VASP calculations with G0W0@PBE gave the minimum direct gaps of the 10 crystals that contain potassium tabulated below. Geometries come from a prior relaxation with PBEsol. Unlike the other columns, the mean atomic mass comes from the formula alone.

```
crystal                   minimum direct gap (eV)  mean atomic mass (u)
K2TaNbO6 (Pmm2)                             3.185                 44.80
K4HgP2 (R-3m)                               1.959                 59.85
KMgSb (P4/nmm)                              1.985                 61.72
K3BaSe2I (P4/mmm)                           2.071                 77.07
KMgBi (P4/nmm)                              0.853                 90.79
KMgAs (P4/nmm)                              1.887                 46.11
CsK2Sb (Heusler)                            1.917                 83.22
K2NbSbO6 (P4/mmm)                           2.648                 38.89
K2LiBiCl6 (P4/mmm)                          2.696                 50.68
KMgF3 (cubic perovskite)                   11.702                 24.08
```

The minimum direct gap ranges from 0.853 eV for KMgBi to 11.702 eV for KMgF3. A larger minimum direct gap tends to go with a lower mean atomic mass. Against this, K3BaSe2I has a larger minimum direct gap than KMgAs (2.071 eV against 1.887 eV) but a higher mean atomic mass (77.07 u against 46.11 u). KMgAs and CsK2Sb have nearly the same minimum direct gap (1.887 eV and 1.917 eV) but clearly different mean atomic mass (46.11 u and 83.22 u).